Crystals that contain fluorine and their calculated band gap and density

For 8 crystals that contain fluorine, the band gap and density were computed at the PBE level with the unnamed plane-wave code. The results are collected in the table. The mean atomic mass is not a result of the calculations but follows directly from the formula.

| crystal | band gap (eV) | mean atomic mass (u) | density (g/cm³) |
|---|---|---|---|
| Hf3F2 (Pm-3m) | 0.0 | 114.7 | 10.28 |
| Be3CdF (P4/mmm) | 0.0 | 31.7 | 3.80 |
| HfF5 (Pmmm) | 0.0 | 45.6 | 3.77 |
| CaGeF2 (R-3m) | 0.0 | 37.7 | 3.63 |
| Na2BrF (R-3m) | 3.1 | 36.2 | 3.04 |
| WCl4F2 (P1) | 2.3 | 51.9 | 2.62 |
| KF (Amm2) | 5.7 | 29.0 | 2.43 |
| K3OF (Pm-3m) | 0.9 | 30.5 | 1.87 |

The density is mostly lower where the band gap is larger. Against this trend, the density of Na2BrF (3.04 g/cm³) is higher than that of K3OF (1.87 g/cm³), even though the band gap of Na2BrF (3.1 eV) is larger than that of K3OF (0.9 eV).